## Calculated surface energy, density of states near the Fermi level and work function of films that contain carbon

For 17 films that contain carbon we collect here the surface energy, density of states near the Fermi level and work function, obtained from calculations with PBEsol in VASP 6.6.1.

```
crystal,crystal structure,film,surface energy (J/m²),DOS within 0.2 eV of the Fermi level (states/eV per atom),work function (eV)
Si2GeC(10-10),P6_3mc,14.7 Å,0.3,0.2,4.9
SiGeC(11-20),P3m1,5.0 Å,1.3,0.5,4.9
Si3C(11-20),P3m1,8.5 Å,0.8,0.2,4.8
Si4GeC(010),Imm2,3.7 Å,1.1,0.4,4.7
Ta2MoCN2(010),Amm2,13.6 Å,3.6,0.5,4.4
Ta5MoC6(100),C2/m,4.7 Å,3.7,0.7,4.3
Mo2C(010),Pbcn,6.0 Å,3.4,0.8,4.3
ZrC(001),rock salt,11.7 Å,1.8,0.2,4.2
TaVC2(10-10),R-3m,4.4 Å,3.9,0.7,4.1
Ta5NbC6(100),C2/m,9.4 Å,3.6,0.4,4.1
Nb4C3(11-20),R3m,7.8 Å,3.5,0.7,3.8
Zr4TaC5(110),I4/mmm,6.9 Å,1.7,0.2,3.7
TiNbAlC(11-20),P-3m1,7.7 Å,2.8,0.7,3.5
Hf2TaC3(001),I4/mmm,13.6 Å,1.9,0.2,3.4
LaC2(100),I4/mmm,9.7 Å,1.1,0.3,2.9
Th3B2C3(110),P2/m,7.8 Å,1.3,0.3,2.8
Zr3CN2(001),Immm,19.5 Å,2.6,0.3,2.5
```

On the whole, the density of states near the Fermi level is higher in crystals whose surface energy is higher, although not in every case. One exception is Hf2TaC3(001): its surface energy of 1.9 J/m² is higher than that of Si4GeC(010) (1.1 J/m²), but its density of states near the Fermi level, 0.2 states/eV per atom, is lower than the 0.4 states/eV per atom of Si4GeC(010). The surface energy is highest for TaVC2(10-10) (3.9 J/m²) and lowest for Si2GeC(10-10) (0.3 J/m²). For the 4 crystals that contain silicon, the surface energy averages 0.9 J/m². The other crystals in the table average 2.7 J/m².